The following table contains the volume per atom and density of 11 crystals of three elements. These values were obtained by calculation with LDA, run in SIESTA 5.4.2. Unlike the other columns, the mean atomic mass was taken from the formula rather than calculated.

| crystal | structure | volume per atom (Å³) | density (g/cm³) | mean atomic mass (u) |
|---|---|---|---|---|
| ZrVW | Imma | 16.728 | 10.79 | 108.7 |
| Bi3SbTe6 | R3m | 32.725 | 7.68 | 151.4 |
| VRuSi | half-Heusler | 14.921 | 6.68 | 60.0 |
| Bi8TeSe3 | P3m1 | 30.821 | 9.14 | 169.7 |
| V2SeS | Imm2 | 13.844 | 6.38 | 53.2 |
| MoSn2Se6 | R-3 | 23.609 | 6.31 | 89.7 |
| TaSbI | P3m1 | 25.121 | 9.47 | 143.2 |
| ZrTiSe4 | I-4m2 | 23.129 | 5.44 | 75.8 |
| AuIrSe2 | R-3m | 21.729 | 10.45 | 136.8 |
| Ga7As3P4 | R3m | 20.925 | 4.74 | 59.8 |
| NiAuS2 | R-3m | 16.216 | 8.19 | 79.9 |

Of the crystals in the table, ZrVW had the highest density, at 10.79 g/cm³, and Ga7As3P4 the lowest, at 4.74 g/cm³. The density and the mean atomic mass generally rose together: a higher density mostly went with a higher mean atomic mass. One exception was ZrVW, whose density of 10.79 g/cm³ was higher than the 7.68 g/cm³ of Bi3SbTe6, while its mean atomic mass, 108.7 u, was lower than that of Bi3SbTe6, 151.4 u. Although the atoms of Bi3SbTe6 were heavier on average, Bi3SbTe6 was less dense than ZrVW. This was because each atom occupied more volume, 32.725 Å³ compared with 16.728 Å³.

With LDA, calculated volumes generally fall short of measured ones by a small amount, so the densities come out somewhat high.